The values below were calculated, not measured. They cover change in volume per atom, maximum gap near the Fermi level and distance to the site's neighbours for 9 point defects in crystals that contain hafnium and were obtained with PBE in VASP 6.6.1.

| crystal | crystal structure | defect | change in volume (%) | max. gap near the Fermi level (eV) | mean distance to neighbours (Å) |
|---|---|---|---|---|---|
| ZrHf3O8 | P-4m2 | V-doped, cell of 24 atoms | -2.611 | 1.8 | 1.9818 |
| Zr2HfTiO8 | I-42m | Nb-doped, cell of 24 atoms | -0.607 | 3.0 | 1.9691 |
| HfTiGe2O8 | I-4m2 | Al-doped, cell of 24 atoms | -0.251 | 2.7 | 1.7779 |
| Hf3Si3N8 | R-3m | O-doped, cell of 28 atoms | 0.226 | 1.4 | 2.1046 |
| Ba2HfTiO6 | Fm-3m | Zr-doped, cell of 40 atoms | 0.296 | 2.4 | 2.1142 |
| HfSiO4 | Cmmm | Zr-doped, cell of 24 atoms | 0.460 | 1.7 | 2.0825 |
| HfO2 | P4_2/nmc | 12.5% F | 0.869 | 4.3 | 2.2145 |
| Zr3HfO8 | P-4m2 | 8.33% Y | 0.987 | 4.2 | 2.2556 |
| Hf2SiSnO8 | Pmmm | Bi-doped, cell of 36 atoms | 2.150 | 1.4 | 2.2486 |

The largest distance to the site's neighbours was found for Zr3HfO8 with 8.33% Y, at 2.2556 Å. The smallest distance to the site's neighbours was that of Al-doped HfTiGe2O8, at 1.7779 Å. Where the distance to the site's neighbours was larger, the change in volume per atom was mostly larger too. Against this tendency, V-doped ZrHf3O8 had a larger distance to the site's neighbours than Al-doped HfTiGe2O8 (1.9818 Å and 1.7779 Å) but a smaller change in volume per atom (-2.611 % and -0.251 %). Averaged over the 3 crystals that contain titanium, the distance to the site's neighbours was 1.9537 Å. For the rest it was 2.1479 Å.